The table below lists the heat capacity at 300 K and elastic constant C13 of 11 crystals that contain lanthanum. I calculate all values with PET-OMAD-S in UPET.

```
crystal	isobaric heat capacity at 300 K (J/(K·mol of atoms))	C13 (GPa)
RbLaS2 (R-3m)	25	15.9
KLaS2 (R-3m)	24	21.1
LaNi2P2 (I4/mmm)	24	83.2
NaLaS2 (R-3m)	24	48.5
LaRh2Si2 (I4/mmm)	23	90.2
LaIr2Si2 (I4/mmm)	23	87.3
LaCo2Si2 (I4/mmm)	23	87.0
LaRu2Si2 (I4/mmm)	23	80.4
LaOF (R-3m)	22	72.2
LaRu3B2 (P6/mmm)	22	133.7
LaNi2B2C (I4/mmm)	20	110.4
```

The heat capacity at 300 K and the elastic constant C13 mostly run against each other. A higher heat capacity at 300 K usually comes with a lower elastic constant C13. Compare LaRh2Si2 with LaOF. The heat capacity at 300 K is 23 J/(K·mol of atoms) for LaRh2Si2 and 22 J/(K·mol of atoms) for LaOF. The elastic constant C13 is 90.2 GPa and 72.2 GPa. So LaRh2Si2 has the higher heat capacity at 300 K and yet the higher elastic constant C13.